### Maximum shift of a host atom and maximum atomic spin moment across tungsten vacancies

Here we collect 8 tungsten vacancies. For each, the maximum shift of a host atom and maximum atomic spin moment were calculated with PBE, using VASP.

| crystal | crystal structure | defect | max. shift of a host atom (Å) | max. spin moment of an atom (μB) |
|---|---|---|---|---|
| HfWO5 | Pmma | W vacancy, cell of 27 atoms | 0.360 | 0.907 |
| Li2NiW2O8 | P-1 | W vacancy, cell of 25 atoms | 0.455 | 0.805 |
| WTeO6 | R-3 | W vacancy, +1% biaxial strain in the (0001) plane, cell of 31 atoms | 0.207 | 0.716 |
| WO3 | ReO3 type | W vacancy, cell of 31 atoms | 0.027 | 0.700 |
| GaCuW2O8 | P2 | W vacancy (6-fold site), cell of 23 atoms | 0.387 | 0.461 |
| W3MoO12 | P4 | W vacancy (site 3 of 3), cell of 31 atoms | 1.781 | 0.277 |
| WTe2 | – | W vacancy, sheet, cell of 35 atoms | 0.164 | 0.108 |
| WMoO6 | P4mm | W vacancy, cell of 31 atoms | 0.282 | 0.002 |

If we compare the maximum shift of a host atom with the maximum atomic spin moment, no consistent pattern appears for these crystals. The largest maximum shift of a host atom in the table belongs to the W vacancy in W3MoO12 (1.781 Å). The smallest maximum shift of a host atom belongs to the W vacancy in WO3 (0.027 Å).